Here we look at 9 crystals that contain tellurium. The table shows their transverse speed of sound, Poisson's ratio and bulk modulus. We calculated these values with PET-OMat-S, using UPET 0.3.1.

```
crystal,structure,transverse speed of sound (km/s),Poisson's ratio,bulk modulus (GPa)
CoAuTe4,P2_1/c,1.482,0.3634,63.6
CdPb2Te3,P-3m1,1.268,0.3590,39.2
Zn5Te4Se,R3m,1.975,0.2977,44.7
AlInCdTe2S2,C2,1.869,0.2667,28.3
RbKLa2Te4,C2/m,1.711,0.2615,24.0
Al4Te3,R-3m,2.325,0.2599,44.4
Fe3Te4,C2/m,2.317,0.2526,73.0
Ge6Te5Se,Cm,1.810,0.2360,29.5
Zr6TeSe5,P-62m,3.232,0.2297,113.5
```

Which crystal has the highest Poisson's ratio? The answer is CoAuTe4, with 0.3634. The lowest Poisson's ratio is found for Zr6TeSe5, with 0.2297. A pattern appears when we sort by transverse speed of sound. As the transverse speed of sound becomes higher, the Poisson's ratio mostly becomes lower. Some crystals may break the pattern. The trend has exceptions, and Zn5Te4Se and RbKLa2Te4 are one example. Zn5Te4Se has a higher transverse speed of sound than RbKLa2Te4 (1.975 km/s versus 1.711 km/s). Still, the Poisson's ratio of Zn5Te4Se is higher (0.2977 versus 0.2615).